The volume per atom and density of crystals of two elements

In the following table, 10 crystals of two elements are compared by their volume per atom and density, each value calculated with LDA in VASP 6.6.1.

| crystal | volume per atom (Å³) | density (g/cm³) |
|---|---|---|
| Ta2H (P-4m2) | 12.45 | 16.13 |
| LuSi2 (P6/mmm) | 17.09 | 7.49 |
| LaSe (rock salt) | 26.72 | 6.77 |
| BaO (NiAs type) | 19.75 | 6.45 |
| PbSe (zinc blende) | 37.86 | 6.28 |
| LaP (rock salt) | 26.18 | 5.39 |
| LiGa (Fd-3m) | 13.87 | 4.59 |
| KI (CsCl type) | 35.11 | 3.92 |
| SrMg3 (I4/mmm) | 26.11 | 2.55 |
| LiMg (CsCl type) | 18.73 | 1.39 |

At one end of the range lies PbSe, with a volume per atom of 37.86 Å³. At the other lies Ta2H, with 12.45 Å³. Comparing density with volume per atom across the table reveals no clear pattern. Dividing the mean atomic mass by the volume per atom gives the density. When these are expressed in u and Å³, the result times 1.6605 is the density in g/cm³.